## Calculated net spin moment per atom outside the frozen 4f shells, formation energy and volume per atom of crystals that contain nickel

The net spin moment per atom outside the frozen 4f shells, formation energy and volume per atom given here for 6 crystals that contain nickel are calculated values (PBE+U, VASP).

| crystal | net moment per atom, without frozen 4f (μB) | formation energy (eV/atom) | volume per atom (Å³) |
|---|---|---|---|
| Gd3Tb5Ni2Ag2 (F-43m) | 0.00 | -0.26 | 25.34 |
| GdErNiSb2 (P6_3mc) | 1.41 | -0.95 | 24.34 |
| Gd2Tb2Ni3 (P-3) | 2.13 | -0.29 | 22.03 |
| PrSm2NiO6 (Cmc2_1) | 0.30 | -3.10 | 14.78 |
| Pr2Ni2O5 (Pbam) | 0.00 | -2.52 | 12.68 |
| TbNiO3 (Pnma) | 0.20 | -2.51 | 11.04 |

Gd3Tb5Ni2Ag2 has the highest formation energy of all entries, -0.26 eV/atom, while PrSm2NiO6 has the lowest formation energy, -3.10 eV/atom. For most pairs of crystals in the table, the one with the larger volume per atom also has the higher formation energy.

One deviation concerns PrSm2NiO6 and TbNiO3: with 14.78 Å³ against 11.04 Å³, PrSm2NiO6 has the larger volume per atom, yet its formation energy, -3.10 eV/atom, is lower than the -2.51 eV/atom of TbNiO3. For the 3 crystals that contain gadolinium, the mean formation energy is -0.50 eV/atom. For the remaining crystals it is -2.71 eV/atom. Calculations of this kind do not establish whether all of these crystals can be synthesized. Some of them exist only as computed structures.